The elastic constant C13 and maximum zone-centre phonon frequency without LO shift of 7 crystals that contain phosphorus have been calculated with SevenNet-l3i5, using SevenNet. The results are collected in the following table. The mean atomic mass in the table is not a result of the calculations but follows from the formula.

<table>
<tr><th>crystal</th><th>mean atomic mass (u)</th><th>C13 (GPa)</th><th>max. phonon at Γ, no LO shift (cm⁻¹)</th></tr>
<tr><td>Al2PN (P3m1)</td><td>24.74</td><td>66.61</td><td>615.73</td></tr>
<tr><td>Mn3Ni3AsP2 (P-6)</td><td>53.08</td><td>128.33</td><td>397.48</td></tr>
<tr><td>Mo4P2C (P-62m)</td><td>65.39</td><td>217.29</td><td>523.09</td></tr>
<tr><td>Zn3Sn2PbP6 (P-4m2)</td><td>68.88</td><td>46.36</td><td>316.41</td></tr>
<tr><td>MgOsP2 (R3m)</td><td>69.12</td><td>66.03</td><td>479.24</td></tr>
<tr><td>In3AsP2 (I-4m2)</td><td>80.22</td><td>39.50</td><td>322.34</td></tr>
<tr><td>AlIn3Bi2P2 (R3m)</td><td>106.42</td><td>32.61</td><td>311.19</td></tr>
</table>

Of all entries, Mo4P2C has the highest elastic constant C13, at 217.29 GPa, while AlIn3Bi2P2 has the lowest, at 32.61 GPa. A tendency is seen for the elastic constant C13 to fall as the mean atomic mass rises: a higher mean atomic mass mostly goes with a lower elastic constant C13. One exception is given by Mo4P2C, whose mean atomic mass (65.39 u) is higher than that of Al2PN (24.74 u) while its elastic constant C13 (217.29 GPa) is higher than that of Al2PN (66.61 GPa).